On the work function and density of states near the Fermi level of films with (0001) faces

The table below lists the work function and density of states near the Fermi level of 8 films with (0001) faces, as calculated with LDA in VASP. Relaxation of the crystal structures had been carried out beforehand with PBEsol.

\begin{tabular}{lrrrr}
\hline
crystal & crystal structure & film & work function (eV) & DOS within 0.2 eV of the Fermi level (states/eV per atom) \\
\hline
Ni(0001) & hcp & 22.1 Å & 5.491 & 2.0 \\
GaRu3(0001) & P6\_3/mmc & 10.8 Å & 5.064 & 1.3 \\
Fe3Ge(0001) & P6\_3/mmc & 6.2 Å & 5.037 & 1.1 \\
CoRu(0001) & – & 9 Å, Co at the surface & 5.000 & 1.4 \\
Ag(0001) & hcp & 9.4 Å & 4.861 & 0.3 \\
CrSn2(0001) & P6\_422 & 12.4 Å & 4.378 & 0.9 \\
NbSi2(0001) & P6\_222 & 8.8 Å & 4.232 & 0.8 \\
Mg3Cd3Sn2(0001) & – & 10 Å, Cd at the surface & 4.226 & 0.4 \\
\hline
\end{tabular}

A higher density of states near the Fermi level was usually found in the crystals whose work function was larger. One exception was Ag(0001), whose work function of 4.861 eV was larger than the 4.232 eV of NbSi2(0001), while its density of states near the Fermi level, 0.3 states/eV per atom, was lower than that of NbSi2(0001), 0.8 states/eV per atom. The largest work function in the table was that of Ni(0001) (5.491 eV), and the smallest was that of Mg3Cd3Sn2(0001) (4.226 eV).